## Calculated elastic constant C12, volume per atom and elastic constant C11 for crystals with the half-Heusler structure

Here 8 crystals with the half-Heusler structure appear with their elastic constant C12, volume per atom and elastic constant C11, each computed with LDA using VASP.

| crystal | C12 (GPa) | volume per atom (Å³) | C11 (GPa) |
|---|---|---|---|
| LiMgN | 25.99 | 9.9 | 287.8 |
| HfRhP | 163.08 | 16.8 | 249.6 |
| ZrPtSi | 138.94 | 18.4 | 248.8 |
| NiRuSi | 218.70 | 13.3 | 237.6 |
| AlCuRh | 157.87 | 14.4 | 174.1 |
| NaAlGe | 22.86 | 20.3 | 111.7 |
| MgCdGe | 44.64 | 21.0 | 90.9 |
| MgInGe | 49.69 | 23.2 | 50.0 |

A higher elastic constant C11 tends to go with a smaller volume per atom. HfRhP breaks the pattern relative to NiRuSi. Its elastic constant C11 is higher (249.6 GPa against 237.6 GPa), and still its volume per atom is larger (16.8 Å³ against 13.3 Å³). ZrPtSi and AlCuRh form one more exception. ZrPtSi has the higher elastic constant C11, 248.8 GPa against 174.1 GPa, but the volume per atom of ZrPtSi, at 18.4 Å³, is larger than the 14.4 Å³ we find for AlCuRh. LiMgN shows the smallest volume per atom, 9.9 Å³, and MgInGe the largest, 23.2 Å³.